Below are the maximum zone-centre phonon frequency without LO shift, elastic constant C44 and heat capacity at 300 K for 9 crystals that contain rhodium, calculated with PBEsol as implemented in VASP.

| crystal | structure | max. phonon at Γ, no LO shift (cm⁻¹) | C44 (GPa) | isobaric heat capacity at 300 K (J/(K·mol of atoms)) |
|---|---|---|---|---|
| NiRh3 | P-6m2 | 271.63 | 77.84 | 25.1 |
| Nb3Rh | Pm-3n | 285.95 | 68.49 | 24.4 |
| GaRh | P2_13 | 261.97 | 75.30 | 23.9 |
| ScRh | CsCl type | 198.11 | 60.61 | 23.6 |
| TiRhSb | half-Heusler | 233.80 | 65.34 | 23.4 |
| CaRh2P2 | I4/mmm | 423.17 | 79.87 | 23.4 |
| LaRh2Si2 | I4/mmm | 360.32 | 101.90 | 23.1 |
| ScRh3B | Pm-3m | 606.31 | 83.62 | 21.9 |
| Rh2O3 | R-3c | 626.97 | 164.15 | 18.0 |

There is a general tendency for the maximum zone-centre phonon frequency without LO shift to be higher where the elastic constant C44 is higher, with some exceptions. The trend breaks for NiRh3 relative to Nb3Rh, where a higher elastic constant C44 (77.84 GPa rather than 68.49 GPa) comes with a maximum zone-centre phonon frequency without LO shift that is lower, namely 271.63 cm⁻¹ rather than 285.95 cm⁻¹. The elastic constant C44 is highest for Rh2O3, at 164.15 GPa, and lowest for ScRh, at 60.61 GPa.